Table of Young's modulus, longitudinal speed of sound and Debye temperature for crystals of space group P2/m

The following table summarises Young's modulus, longitudinal speed of sound and Debye temperature for 13 crystals of space group P2/m. The values were computed in MACE 0.3.16 at the MACE-MPA-0 level.

| crystal | Young's modulus (GPa) | longitudinal speed of sound (km/s) | elastic Debye temperature (K) |
|---|---|---|---|
| ScAlIn2N4 | 269.2 | 7.19 | 596 |
| NaLiMn2O4 | 150.0 | 6.81 | 583 |
| YScInN3 | 249.1 | 6.99 | 565 |
| YScIn2N4 | 202.0 | 6.11 | 487 |
| CoNi2Cu | 226.1 | 5.85 | 465 |
| Al2CoNi | 154.7 | 6.21 | 459 |
| Si5Sn | 97.1 | 6.33 | 405 |
| BaSrSb4O12 | 113.4 | 5.22 | 383 |
| HfCd4SiO8 | 125.7 | 5.19 | 361 |
| NaFe2S4 | 50.1 | 4.43 | 300 |
| Ta12AlAgPt2 | 220.2 | 4.38 | 293 |
| Co3CuTe4 | 88.0 | 3.95 | 251 |
| AgAu2Pt | 95.8 | 3.35 | 187 |

The Debye temperature and the longitudinal speed of sound tend to rise together, with a higher Debye temperature usually accompanied by a higher longitudinal speed of sound. One departure from this is found for YScIn2N4 compared with Si5Sn. The Debye temperature is higher for YScIn2N4 (487 K against 405 K), but the longitudinal speed of sound is lower (6.11 km/s against 6.33 km/s).

Averaged over the 3 crystals that contain indium, the longitudinal speed of sound is 6.76 km/s. For the remaining crystals the average is 5.17 km/s. The highest longitudinal speed of sound in the table is found for ScAlIn2N4 (7.19 km/s), the lowest for AgAu2Pt (3.35 km/s).